## Crystals of space group Cm and their density and volume per atom

We ran PBEsol calculations in VASP on 13 crystals of space group Cm, and what you see in the table are the resulting density and volume per atom. The mean atomic mass column is just worked out from the formula of each crystal.

```
crystal         density (g/cm³)  mean atomic mass (u)  volume per atom (Å³)
AlIn2Sb2As                  5.2                  95.8                  30.5
ScSbTe2Se                   5.9                 100.2                  28.4
RbKY2Cd2As4                 5.2                  82.7                  26.4
ZnPbS2                      5.8                  84.2                  24.2
ZnGaAuSe3                   6.7                  94.8                  23.6
NiPd2Sb4                    8.9                 108.4                  20.3
Si5Sn2C                     4.1                  48.7                  19.8
Ti5Se3S                     5.5                  56.5                  17.1
HfTi3ZnAu                   9.5                  97.4                  16.9
LaLu5Al2O12                 8.2                  63.0                  12.7
Sc3Zn2Ga3CdO12              5.3                  37.1                  11.6
YSc2Ga3N6                   5.9                  39.3                  11.1
Si3GeC4                     4.0                  25.6                  10.7
```

If you sort by volume per atom, you'll see that the mean atomic mass mostly goes up along with it, so a larger volume per atom tends to come with a higher mean atomic mass. Not every crystal fits, though. RbKY2Cd2As4 has a volume per atom of 26.4 Å³ against 16.9 Å³ for HfTi3ZnAu, but its mean atomic mass, at 82.7 u, is lower than the 97.4 u of HfTi3ZnAu. Another case of the same kind is AlIn2Sb2As next to NiPd2Sb4. Here AlIn2Sb2As sits at 30.5 Å³ in volume per atom and NiPd2Sb4 at 20.3 Å³, so AlIn2Sb2As is the one whose volume per atom is larger. Even so, AlIn2Sb2As has a mean atomic mass of 95.8 u, which is lower than the 108.4 u of NiPd2Sb4. Among these crystals, AlIn2Sb2As has the largest volume per atom, 30.5 Å³, while Si3GeC4 has the smallest, 10.7 Å³.